### Minimum optical phonon frequency, mean nearest-neighbour distance and Young's modulus of crystals of space group C2/m that contain palladium

For 15 crystals of space group C2/m that contain palladium, this entry gives minimum optical phonon frequency, mean nearest-neighbour distance and Young's modulus as obtained from PET-OMat-S calculations in UPET 0.3.1.

| crystal | min. optical phonon at Γ (cm⁻¹) | mean nearest-neighbour distance (Å) | Young's modulus (GPa) |
|---|---|---|---|
| Au3Pd2 | 72.06 | 2.839 | 89.5 |
| FeCo2Pd2 | 111.47 | 2.499 | 152.9 |
| FeNi4Pd2 | 107.15 | 2.504 | 201.4 |
| CuAgPd2 | 88.68 | 2.705 | 124.6 |
| MgNiPd2O4 | 102.74 | 1.959 | 167.3 |
| Ga2Pd3Sb2 | 53.87 | 2.574 | 69.0 |
| MnNiPd2O4 | 111.26 | 1.972 | 181.7 |
| Cd4Pd3 | 36.77 | 2.757 | 27.6 |
| Cu2Pd5 | 84.81 | 2.668 | 121.9 |
| AgAuPd2 | 79.31 | 2.844 | 112.8 |
| Ni5Pd2 | 112.79 | 2.551 | 188.3 |
| Cu3Au4PdSn4 | 20.36 | 2.719 | 65.6 |
| NiPd | 96.54 | 2.540 | 154.4 |
| NaLiPd6 | 71.10 | 2.735 | 99.0 |
| Co6Pd | 117.93 | 2.453 | 215.0 |

In this set the Young's modulus is highest for Co6Pd (215.0 GPa) and lowest for Cd4Pd3 (27.6 GPa). The Young's modulus and the minimum optical phonon frequency mostly rise together in this table. FeNi4Pd2 runs against this tendency: its Young's modulus of 201.4 GPa is higher than that of FeCo2Pd2 (152.9 GPa), yet its minimum optical phonon frequency, 107.15 cm⁻¹, is lower than the 111.47 cm⁻¹ of FeCo2Pd2. Averaged over the 5 crystals that contain nickel, the Young's modulus is 178.6 GPa, against 107.8 GPa for the rest.